Listed below are 15 crystals that contain phosphorus together with their minimum optical phonon frequency, volume per atom and maximum zone-centre phonon frequency without LO shift. These values were obtained from PET-OMat-S calculations in UPET.

| crystal | structure | min. optical phonon at Γ (cm⁻¹) | volume per atom (Å³) | max. phonon at Γ, no LO shift (cm⁻¹) |
|---|---|---|---|---|
| LiPSO | P3m1 | -277 | 13.3 | 530.5 |
| AlIn5P6 | Immm | -106 | 21.2 | 406.8 |
| Al2In5As3P4 | R3m | 28 | 26.0 | 366.8 |
| GaIn5As3P3 | P3m1 | 31 | 27.1 | 312.9 |
| Al2In3Sb3P2 | Imm2 | 36 | 29.7 | 344.4 |
| Sr3BiP | P-6m2 | 41 | 43.4 | 226.4 |
| K4CdP2 | R-3m | 49 | 36.8 | 324.7 |
| MgCuPCl | P4/mmm | 64 | 17.7 | 358.8 |
| Al2InAs2P | I-4m2 | 64 | 24.4 | 390.8 |
| GaIn2P3 | Imm2 | 66 | 24.5 | 348.0 |
| Y5P2N3 | R-3m | 77 | 17.6 | 470.5 |
| Ni2AsP | C2/m | 80 | 13.4 | 346.5 |
| MgSiP2 | P3m1 | 91 | 21.6 | 506.9 |
| TaNb2P3 | Cm | 116 | 16.1 | 405.7 |
| MnFeP2 | Pmn2_1 | 180 | 11.5 | 430.0 |

The data indicate that maximum zone-centre phonon frequency without LO shift and volume per atom tend to move in opposite directions. A higher maximum zone-centre phonon frequency without LO shift is mostly accompanied by a smaller volume per atom. This does not hold for MgSiP2 and Ni2AsP. The maximum zone-centre phonon frequency without LO shift is 506.9 cm⁻¹ for MgSiP2 and 346.5 cm⁻¹ for Ni2AsP, whereas the volume per atom is 21.6 Å³ for MgSiP2 and 13.4 Å³ for Ni2AsP, so that the volume per atom of MgSiP2 is larger. The largest volume per atom in the table belongs to Sr3BiP (43.4 Å³). The smallest belongs to MnFeP2 (11.5 Å³). The maximum zone-centre phonon frequency without LO shift is nearly the same for Al2In3Sb3P2 and Ni2AsP (344.4 cm⁻¹ and 346.5 cm⁻¹), but their volumes per atom differ clearly, at 29.7 Å³ and 13.4 Å³. Where a frequency in this table is negative, it represents an imaginary mode. A structure with such a mode is not stable in this form.